For 8 crystals of space group P4/mmm, the table gives the elastic constant C11 and volume per atom as obtained from PBEsol calculations carried out with GPAW. Unlike the other columns, the mean atomic mass needs no calculation. It is fixed by the formula alone.

| crystal | C11 (GPa) | volume per atom (Å³) | mean atomic mass (u) |
|---|---|---|---|
| SnPb3Te3Se | 86 | 31.38 | 150 |
| ZnPt | 332 | 13.97 | 130 |
| NiW | 521 | 12.97 | 121 |
| CsRbCa2I6 | 38 | 44.96 | 106 |
| Al2Ir | 298 | 16.91 | 82 |
| Al2CuIr | 263 | 13.19 | 77 |
| BaAlS2F | 151 | 18.72 | 49 |
| TiAl | 209 | 15.79 | 37 |

The highest elastic constant C11 in the table belongs to NiW (521 GPa), the lowest to CsRbCa2I6 (38 GPa). If the crystals are compared in pairs, the one with the higher elastic constant C11 mostly has the smaller volume per atom. The trend does not hold for ZnPt and Al2CuIr. With 332 GPa, ZnPt has the higher elastic constant C11 (against 263 GPa for Al2CuIr), but its volume per atom is larger: 13.97 Å³ against 13.19 Å³.